### Calculated band gaps of crystals that contain tellurium

The band gaps given here for 15 crystals that contain tellurium were obtained by calculation, with HSE06 as the method and VASP as the code. A prior relaxation with PBE provided the crystal structures on which these calculations are based. Unlike the other columns, the mean atomic mass comes from the formula of each crystal rather than from the calculations.

| crystal | mean atomic mass (u) | band gap (eV) |
|---|---|---|
| NaCuTe2H2 (Pccm) | 57.3 | 2.317 |
| NbTe4 (P4/mcc) | 120.7 | 0.000 |
| In2TeC (R3m) | 92.3 | 0.000 |
| MgTe2 (Pa-3) | 93.2 | 1.852 |
| P2Te3 (Pnma) | 88.9 | 0.668 |
| SnPbTeS (Cm) | 121.4 | 0.660 |
| Zn2Cd2TeSe3 (Fmm2) | 90.0 | 1.578 |
| La2TeO6 (R-3) | 55.7 | 5.106 |
| FeTeSe (Pmn2_1) | 87.5 | 1.382 |
| Mg6TeSe5 (P3m1) | 55.7 | 2.424 |
| SnPb3Te4 (Pm-3m) | 156.3 | 0.544 |
| Ru2Sb2TeS (P2_1) | 100.9 | 1.353 |
| HfTeS (F-43m) | 112.7 | 0.311 |
| Y2TeO2 (I4/mmm) | 67.5 | 1.726 |
| CdPb4Te2Se3 (Cm) | 143.3 | 1.052 |

As a broad tendency, the crystals with a higher mean atomic mass are the ones with a smaller band gap, though not in every case. A counterexample appears with CdPb4Te2Se3 and In2TeC: with 143.3 u against 92.3 u, CdPb4Te2Se3 has the higher mean atomic mass, and still its band gap is larger, at 1.052 eV compared with 0.000 eV.

Whether every crystal listed here can actually be made is not something these calculations reveal, and some are known only as hypothetical structures.